Each of the 16 point defects in crystals that contain carbon in the table was calculated with PBEsol in VASP, and the columns give the distance to the site's neighbours, maximum gap near the Fermi level and change in volume per atom that came out.

```
crystal   crystal structure                                                                defect  mean distance to neighbours (Å)  max. gap near the Fermi level (eV)  change in volume (%)
MgCO3                  R-3c                                             H-doped, cell of 30 atoms                           1.1118                               4.074                 0.530
SiCO4                I4_1md                                                              12.5% Ga                           1.6995                               3.538                 4.921
C                  I4_1/amd     Ga-doped, −1% biaxial strain in the (001) plane, cell of 32 atoms                           1.7923                               2.800                 2.875
Si2CN4                 Aea2                                            Ge-doped, cell of 28 atoms                           1.6551                               2.660                -2.440
ZnCdC2O6                R-3                                                                25% Ga                           1.7635                               2.326                 4.896
CO2                    Ima2                                                               12.5% P                           1.9364                               2.271                16.312
TiSi2C3              P6_3mc                                                               5.56% N                           1.9294                               1.067                -0.558
Si7SnC8                  Cm                                             P-doped, cell of 32 atoms                           2.1919                               0.776                 3.617
SiC             zinc blende                                                               12.5% N                           1.9165                               0.722                -1.470
Na2PdC2               P-3m1                                            Ag-doped, cell of 30 atoms                           1.9969                               0.615                 0.217
VGaC2                   R3m                                            Nb-doped, cell of 28 atoms                           2.0474                               0.487                 1.610
Ag2CO3               P2_1/m                                            Mg-doped, cell of 36 atoms                           1.9995                               0.476                 0.539
SnC             zinc blende                                             N-doped, cell of 32 atoms                           2.2029                               0.467                 0.125
SiC3                    R3m  O-doped, −0.75% biaxial strain in the (0001) plane, cell of 28 atoms                           1.9975                               0.430                -0.681
SiSnC2                P-4m2                                                               12.5% N                           2.0631                               0.267                -0.491
BC2N                   Pmm2                                            Se-doped, cell of 32 atoms                           1.9662                               0.246                 9.127
```

The largest maximum gap near the Fermi level belongs to H-doped MgCO3 (4.074 eV), the smallest maximum gap near the Fermi level to Se-doped BC2N (0.246 eV). There is a tendency in the table: a larger distance to the site's neighbours mostly comes with a smaller maximum gap near the Fermi level. An example that breaks the trend is P-doped Si7SnC8, which has a larger distance to the site's neighbours than Se-doped BC2N (2.1919 Å and 1.9662 Å) but a maximum gap near the Fermi level that is larger (0.776 eV and 0.246 eV). A similar distance to the site's neighbours does not mean a similar maximum gap near the Fermi level. CO2 with 12.5% P and Se-doped BC2N have 1.9364 Å and 1.9662 Å for the distance to the site's neighbours, but 2.271 eV and 0.246 eV for the maximum gap near the Fermi level. The 5 crystals that contain oxygen have a mean maximum gap near the Fermi level of 2.537 eV, the others one of 0.958 eV.